Crystals that contain tellurium and their computed volume per atom and elastic constant C13

The table below lists volume per atom and elastic constant C13 for 9 crystals that contain tellurium, all calculated with optB88-vdW in CP2K 2026.2.

\begin{tabular}{lrr}
\hline
crystal & volume per atom (Å³) & C13 (GPa) \\
\hline
ReTeS (P6\_3mc) & 21.6 & 28.1 \\
WTeS (P6\_3mc) & 22.2 & 12.0 \\
ZrSiTe (P4/nmm) & 23.2 & 27.2 \\
MoTeSe (P6\_3mc) & 24.3 & 12.3 \\
WTe2 (R3m) & 27.1 & 12.5 \\
WMoTe4 (P-6m2) & 27.3 & 10.6 \\
As2Te2Se (R-3m) & 28.1 & 20.5 \\
Hf3Te5Se (R3) & 30.9 & 10.4 \\
InCuTe2 (I-42d) & 31.9 & 35.6 \\
\hline
\end{tabular}

Sorting the table by volume per atom does not bring the elastic constant C13 into any clear order. The highest elastic constant C13 in the table belongs to InCuTe2 (35.6 GPa), the lowest to Hf3Te5Se (10.4 GPa).